### Table of mean nearest-neighbour distance, density and maximum atomic spin moment for crystals of three elements

PBEsol calculations in the unnamed plane-wave code supply the mean nearest-neighbour distance, density and maximum atomic spin moment for the 14 crystals of three elements of this table.

| crystal | mean nearest-neighbour distance (Å) | density (g/cm³) | max. spin moment of an atom (μB) |
|---|---|---|---|
| TiVO4 (P2_12_12_1) | 1.8409 | 4.4 | 0.8 |
| Fe2Co3Au3 (P4mm) | 2.5117 | 13.7 | 2.9 |
| HoAgS2 (I4_1/amd) | 2.6767 | 6.8 | 3.7 |
| Mn2ZnNi3 (P4/mmm) | 2.4702 | 8.3 | 3.4 |
| CrCdF6 (R-3) | 1.8742 | 4.2 | 1.7 |
| VFeNi6 (Cmmm) | 2.4623 | 8.9 | 3.0 |
| Fe2SiGe3 (I4mm) | 2.3960 | 7.3 | 0.2 |
| Ba3IrO6 (C2/m) | 2.1383 | 7.1 | 1.3 |
| Cr3PO7 (R3m) | 1.7178 | 4.0 | 2.3 |
| CoNiPd4 (P4/nmm) | 2.5774 | 11.3 | 2.0 |
| MgGa6Co6 (P6/mmm) | 2.4636 | 7.9 | 0.6 |
| TiTaO4 (P-4m2) | 1.9718 | 8.1 | 0.5 |
| Ti3VO8 (C2/m) | 1.9206 | 4.4 | 0.7 |
| Al2Co3Cu3 (Fmmm) | 2.4870 | 7.8 | 1.0 |

Of the crystals listed, Fe2Co3Au3 has the highest density, at 13.7 g/cm³, and Cr3PO7 the lowest, at 4.0 g/cm³. The mean nearest-neighbour distance and the density mostly rise together across the table. HoAgS2 runs against this: its mean nearest-neighbour distance is larger than that of VFeNi6 (2.6767 Å against 2.4623 Å), yet its density is lower (6.8 g/cm³ against 8.9 g/cm³). With almost equal mean nearest-neighbour distance, 2.5117 Å for Fe2Co3Au3 and 2.4870 Å for Al2Co3Cu3, the two differ clearly in density: 13.7 g/cm³ against 7.8 g/cm³. Crystals that contain cobalt, 4 in number, average 10.2 g/cm³ in density. The remaining ones average 6.3 g/cm³.